### Calculated band gap and effective electron mass for crystals that contain indium

For 14 crystals that contain indium, the table gives the band gap and effective electron mass as calculated with PBE. The calculations were run in CP2K. Before these calculations, the structures had been relaxed with PBEsol.

| crystal | structure | band gap (eV) | electron mass (mₑ) |
|---|---|---|---|
| La2ScInO6 | Fm-3m | 2.39 | 0.48 |
| CsInSe3 | P2_1/c | 1.36 | 0.46 |
| ScAl2InO6 | R3 | 3.51 | 0.42 |
| InF3 | Pnma | 3.16 | 0.37 |
| CsInBrCl | P4mm | 2.64 | 0.33 |
| AlIn2B3N6 | Cm | 1.16 | 0.32 |
| ScGa2InO6 | R3 | 2.81 | 0.29 |
| YGa2InO6 | R3 | 2.42 | 0.28 |
| LuGa2InO6 | P-3m1 | 1.76 | 0.27 |
| Y3Al2InN6 | P3m1 | 1.32 | 0.23 |
| AlGaIn2O6 | Pm | 1.35 | 0.20 |
| AlIn3O6 | Cm | 1.17 | 0.19 |
| Y3AlIn2N6 | P3m1 | 1.09 | 0.19 |
| Al2InAs3 | Cm | 1.10 | 0.08 |

Of all the crystals here, La2ScInO6 has the largest effective electron mass (0.48 mₑ), while Al2InAs3 has the smallest (0.08 mₑ). Looking down the columns, the crystals with the larger band gap usually also have the larger effective electron mass. ScGa2InO6 and CsInSe3 go against this. The band gap of ScGa2InO6 is larger (2.81 eV against 1.36 eV), but its effective electron mass is smaller than that of CsInSe3 (0.29 mₑ against 0.46 mₑ).